We compute the band gaps of 14 crystals of space group I4/mmm with r2SCAN+rVV10, using the unnamed plane-wave code, and collect the results in the table below. The mean atomic mass does not come from the calculations but follows directly from the formula.

```
crystal     band gap (eV)  mean atomic mass (u)
Ca2ZnN2              0.95                  34.7
Si                   0.33                  28.1
HgBr                 2.18                 140.2
LaC2                 0.00                  54.3
TiAl3                0.00                  32.2
HgF                  1.56                 109.8
SrO2                 3.41                  39.9
WSi2                 0.00                  80.0
K2NiF4               2.51                  30.4
Ta2O5                2.15                  63.1
Cs2AgAuCl6           0.48                  78.3
MoSi2                0.00                  50.7
Ba2HfO4              3.76                  73.9
K2NiO2               1.54                  33.8
```

Averaged over the 4 crystals that contain oxygen, the band gap is 2.71 eV. The other crystals give a mean of 0.80 eV. No systematic connection between mean atomic mass and band gap appears in these data.